Worked example: formation energy, mean nearest-neighbour distance and density of crystals that contain indium

For this exercise we calculated the formation energy, mean nearest-neighbour distance and density of 11 crystals that contain indium with r2SCAN, using GPAW 26.7.0, and collected the results in the table. No calculation is behind the mean atomic mass. The formula of each crystal determines it. Not all of these crystals need be possible to make. The calculations do not settle that question, and some entries exist only on paper.

| crystal | formation energy (eV/atom) | mean nearest-neighbour distance (Å) | mean atomic mass (u) | density (g/cm³) |
|---|---|---|---|---|
| In2Ge (antifluorite) | 0.11 | 2.949 | 100.76 | 6.359 |
| InAg (R-3m) | 0.01 | 2.966 | 111.34 | 8.949 |
| In4NiCu7 (P-3m1) | 0.01 | 2.626 | 80.23 | 9.143 |
| In3Pb2Se2 (R-3m) | −0.06 | 3.084 | 130.97 | 7.856 |
| Al3InBi3As (Cm) | −0.12 | 2.643 | 112.20 | 6.020 |
| AlInAsN (P3m1) | −0.26 | 2.206 | 57.68 | 5.093 |
| Al2In3AsP2N2 (Pm) | −0.33 | 2.194 | 56.33 | 4.799 |
| YAlInN3 (Imm2) | −0.91 | 2.177 | 45.45 | 6.315 |
| ScAl2InN4 (P4mm) | −1.08 | 2.011 | 33.72 | 5.407 |
| CsInI2 (P-3m1) | −1.24 | 3.626 | 125.38 | 4.131 |
| ZnIn2SiO6 (P-6m2) | −1.86 | 1.898 | 41.91 | 6.012 |

In most cases, the crystal with the higher formation energy also has the higher density. Al2In3AsP2N2 and ZnIn2SiO6 go against this. The formation energy is higher for Al2In3AsP2N2 (−0.33 eV/atom) than for ZnIn2SiO6 (−1.86 eV/atom), whereas the density of Al2In3AsP2N2, 4.799 g/cm³, is lower than that of ZnIn2SiO6, 6.012 g/cm³.